## Results for crystals that contain lead: effective hole mass, effective electron mass and volume per atom

Using VASP at the PBE level, the effective hole mass, effective electron mass and volume per atom were computed for 8 crystals that contain lead, and the table below reports them.

```
crystal                hole mass (mₑ)  electron mass (mₑ)  volume per atom (Å³)
Sc2TiPbO6 (Pmn2_1)               1.69                2.19                12.329
NaLaTi4Pb2O12 (P-42m)            1.18                0.68                12.165
LaZrAlPbO6 (F-43m)               0.91                0.88                12.716
Si4PbC5 (R3m)                    0.61                0.37                11.956
Sr3Ti2PbO9 (P4/mmm)              0.56                0.30                13.412
ZnPb3Te3Se (R3m)                 0.55                0.53                40.265
Cd3PbSeS3 (P3m1)                 0.44                0.26                29.359
Cs2CdPbBr5Cl (P4/mmm)            0.34                0.32                38.442
```

- In general, a larger effective hole mass goes along with a smaller volume per atom in these crystals, with some exceptions.
- One exception is Sc2TiPbO6 compared with Si4PbC5. Although the effective hole mass of Sc2TiPbO6 is larger, at 1.69 mₑ against 0.61 mₑ, its volume per atom of 12.329 Å³ is larger than the 11.956 Å³ of Si4PbC5.
- For the 4 entries that contain oxygen, the volume per atom averages 12.655 Å³, compared with 30.006 Å³ for all other entries.
- Among all entries, ZnPb3Te3Se shows the largest volume per atom and Si4PbC5 the smallest volume per atom, with values of 40.265 Å³ and 11.956 Å³ respectively.